Each row of the table is one of 10 point defects in crystals that contain tellurium, and the columns give the distance to the site's neighbours and maximum gap near the Fermi level. These numbers were not measured but calculated, with PBEsol in VASP.

```
crystal	crystal structure	defect	mean distance to neighbours (Å)	max. gap near the Fermi level (eV)
LaAlTe3	I-4m2	Sr-doped, cell of 25 atoms	3.200	0.2
GeSnSb4Te8	–	As-doped, sheet, cell of 28 atoms	2.903	0.4
Pb6Te5Se	P-3m1	Bi-doped, cell of 36 atoms	3.073	0.4
GeSb2Te4	–	12.5% Pb, sheet	3.150	0.4
Zn2TeSe	P-4m2	Bi-doped, cell of 32 atoms	2.623	0.5
WTe2	–	25% Ta, sheet	2.773	0.5
Mg3Ag2Te4	P-43m	Se-doped, cell of 36 atoms	2.649	0.8
Zn4TeSe2S	Pmm2	As-doped, cell of 32 atoms	2.407	0.8
LiTeH	Pmc2_1	12.5% P	1.437	1.3
MgTe	wurtzite	5.56% Li	2.732	2.4
```

Of all the crystals in the table, MgTe with 5.56% Li has the largest maximum gap near the Fermi level, at 2.4 eV, and Sr-doped LaAlTe3 has the smallest maximum gap near the Fermi level, at 0.2 eV. There is a tendency in the table: where the maximum gap near the Fermi level is larger, the distance to the site's neighbours is usually smaller. It is a tendency, not a strict law, so some crystals may not follow it. MgTe with 5.56% Li does not follow this pattern. Its maximum gap near the Fermi level of 2.4 eV is larger than the 0.8 eV of As-doped Zn4TeSe2S, yet its distance to the site's neighbours, 2.732 Å, is larger than that of As-doped Zn4TeSe2S (2.407 Å).